For 9 crystals of space group Fmmm that contain tungsten, the table reports the density, lattice parameter a and formation energy, computed at the PET-OMat-S level in UPET 0.3.1.

| crystal | density (g/cm³) | a (Å) | formation energy (eV/atom) |
|---|---|---|---|
| Nb2W | 11.70 | 3.25 | -0.010 |
| W2MoSi6 | 8.55 | 4.56 | -0.384 |
| Re2W | 19.87 | 3.12 | 0.201 |
| NbW4 | 16.64 | 3.20 | -0.030 |
| W3Mo2 | 15.41 | 3.18 | -0.002 |
| Ta2W | 17.29 | 3.26 | -0.035 |
| CoW2 | 16.63 | 3.52 | 0.093 |
| TaW2Si6 | 9.43 | 4.60 | -0.345 |
| TiW2 | 14.19 | 3.18 | -0.030 |

The lattice parameter a ranges from 3.12 Å for Re2W to 4.60 Å for TaW2Si6. In general, a larger lattice parameter a is accompanied by a lower formation energy, with some exceptions. The tendency does not hold for CoW2 and TiW2. Although the lattice parameter a of CoW2 is larger (3.52 Å compared with 3.18 Å), its formation energy, 0.093 eV/atom, is higher than that of TiW2, -0.030 eV/atom.